# Calculated volume per atom, maximum atomic spin moment and formation energy of crystals that contain nickel

We calculated the volume per atom, maximum atomic spin moment and formation energy of 11 crystals that contain nickel with PBE+U in VASP, and the table summarizes the results. The mean atomic mass is included for reference. It is fixed by the formula, not computed.

\begin{tabular}{lrrrr}
\hline
crystal & volume per atom (Å³) & mean atomic mass (u) & max. spin moment of an atom (μB) & formation energy (eV/atom) \\
\hline
Eu5NiSn3 (P6\_3/mcm) & 32.09 & 130.51 & 6.75 & -0.43 \\
Gd2MgNi2 (P4/mbm) & 20.81 & 91.24 & 6.97 & -0.33 \\
GdGa2NiHg2 (Cmcm) & 20.31 & 126.09 & 6.93 & -0.22 \\
CsRb2NiF6 (R-3) & 20.29 & 47.65 & 2.33 & -2.62 \\
Rb4MnNi3F12 (R-3m) & 15.63 & 40.04 & 4.66 & -2.74 \\
InNiAg2F7 (Imma) & 14.84 & 47.48 & 1.84 & -2.12 \\
KCdNiF6 (Imma) & 14.77 & 36.02 & 1.06 & -2.41 \\
Eu2GdNi7B2 (P6\_3/mmc) & 14.00 & 74.47 & 6.94 & -0.33 \\
BaGaNiF7 (C2/c) & 13.90 & 39.87 & 1.84 & -3.13 \\
Ni3CuO2F6 (P2\_1/c) & 11.38 & 32.13 & 1.87 & -1.73 \\
CrGa3Ni2O8 (P1) & 10.81 & 36.18 & 2.95 & -1.96 \\
\hline
\end{tabular}

Looking at the formation energy column, the largest value is -0.22 eV/atom for GdGa2NiHg2 and the smallest is -3.13 eV/atom for BaGaNiF7. The maximum atomic spin moment and the formation energy tend to go together in this table: a larger maximum atomic spin moment usually comes with a higher formation energy. The trend does not hold for Rb4MnNi3F12 and InNiAg2F7. The maximum atomic spin moment is 4.66 μB for Rb4MnNi3F12 and 1.84 μB for InNiAg2F7, while the formation energy is -2.74 eV/atom and -2.12 eV/atom respectively, so the formation energy of Rb4MnNi3F12 is lower. The 3 crystals that contain gadolinium have a mean formation energy of -0.29 eV/atom, compared with -2.14 eV/atom for the others.

Whether all of these crystals can be made is not something these calculations show, and some of them exist only on paper.